Below are 9 point defects in crystals that contain selenium. For each one the table gives the change in volume per atom, distance to the site's neighbours, density of states near the Fermi level and substitution energy, as calculated with r2SCAN+D3(BJ) in VASP.

| crystal | crystal structure | defect | change in volume (%) | mean distance to neighbours (Å) | DOS within 0.4 eV of the Fermi level (states/eV per atom) | substitution energy (eV) |
|---|---|---|---|---|---|---|
| PtSe2 | CdI2 type | Ag-doped, cell of 27 atoms | −1.695 | 2.649 | 0.25 | 1.606 |
| TiSe2 | CdI2 type | As-doped, cell of 27 atoms | −1.332 | 2.529 | 0.24 | 1.650 |
| NbSe2 | P-6m2 | As-doped, cell of 36 atoms | −0.270 | 2.564 | 0.73 | 1.686 |
| TaMo3Se8 | P-6m2 | Br-doped, cell of 36 atoms | 0.017 | 2.631 | 0.36 | 1.001 |
| Pt4Se5S3 | P3m1 | Cl-doped, cell of 36 atoms | 0.291 | 2.574 | 0.24 | 0.623 |
| NbMoSe3S | P3m1 | As-doped, cell of 36 atoms | 0.568 | 2.549 | 0.37 | 2.217 |
| Ta2Se | P4/nmm | Zr-doped, cell of 24 atoms | 0.667 | 3.051 | 0.52 | 0.102 |
| GaIn2SeS3 | P3m1 | Sb-doped, cell of 28 atoms | 1.046 | 2.758 | 0.36 | 1.592 |
| Ta2W2TeSe7 | Cm | I-doped, cell of 24 atoms | 1.460 | 2.785 | 0.35 | 0.291 |

On the whole, distance to the site's neighbours and substitution energy pull in opposite directions here: where the distance to the site's neighbours is larger, the substitution energy is usually lower. Exceptions exist. Take Ag-doped PtSe2: its distance to the site's neighbours, 2.649 Å, is larger than that of Cl-doped Pt4Se5S3, 2.574 Å. Yet its substitution energy, 1.606 eV, is higher than that of Cl-doped Pt4Se5S3, 0.623 eV.

The table spans substitution energy values from 0.102 eV for Zr-doped Ta2Se up to 2.217 eV for As-doped NbMoSe3S. Despite nearly matching distance to the site's neighbours (2.564 Å for As-doped NbSe2, 2.574 Å for Cl-doped Pt4Se5S3), the two differ clearly in substitution energy, with 1.686 eV and 0.623 eV. On average, the substitution energy is 0.465 eV for the 3 crystals that contain tantalum, and 1.562 eV for the others.

Defects are treated as neutral, with energies taken relative to the pure elements as the source and sink of atoms.